### Computed ionisation energy and band gap for films that contain lead

Listed below are 16 films that contain lead together with their ionisation energy and band gap, as calculated with LAK using VASP 6.6.1. The geometries had been optimized with PBEsol prior to the calculations reported here.

| crystal | crystal structure | film | ionisation energy (eV) | band gap (eV) |
|---|---|---|---|---|
| Pb5TeSe2S2(11-20) | R-3m | 8.6 Å | 4.789 | 1.46 |
| Pb3Te2Se(110) | I4/mmm | 12.7 Å | 4.583 | 1.36 |
| PbS(001) | rock salt | 11.8 Å | 4.558 | 1.89 |
| Sr3Pb2S5(001) | – | 15 Å, Pb at the surface | 4.768 | 1.75 |
| CdPbTeSe(11-20) | P3m1 | 4.6 Å | 5.275 | 2.22 |
| PbCl2(100) | Pnma | 15.1 Å | 5.982 | 3.35 |
| Pb3SeS2(11-20) | P-3m1 | 8.4 Å | 4.756 | 1.65 |
| Pb2SeS(11-20) | R-3m | 4.2 Å | 4.926 | 1.97 |
| BaPbH2Cl2(100) | – | 9 Å, Pb at the surface | 5.150 | 2.64 |
| Pb2TeSe(11-20) | R-3m | 8.9 Å | 4.849 | 1.29 |
| PbSnS2(110) | P4/mmm | 8.8 Å | 3.645 | 0.44 |
| PbTe(001) | rock salt | 6.4 Å | 4.460 | 1.64 |
| MgPbO2(100) | P4/nmm | 8.0 Å | 5.045 | 2.13 |
| PbF2(010) | Pnma | 7.7 Å | 6.896 | 4.89 |
| SnPb4Se5(010) | R-3m | 8.6 Å | 4.570 | 1.14 |
| PbSe(110) | – | 9 Å, Pb at the surface | 4.906 | 1.51 |

The highest ionisation energy in the table belongs to PbF2(010) (6.896 eV), the lowest to PbSnS2(110) (3.645 eV). The table shows a tendency for the band gap to be larger in crystals whose ionisation energy is higher. Pb2TeSe(11-20) and PbS(001) run against this tendency. Pb2TeSe(11-20) has the higher ionisation energy of the two (4.849 eV and 4.558 eV), while its band gap is smaller (1.29 eV and 1.89 eV). Likewise, Pb3Te2Se(110) has a higher ionisation energy than PbTe(001) (4.583 eV versus 4.460 eV), while its band gap is smaller, at 1.36 eV against 1.64 eV.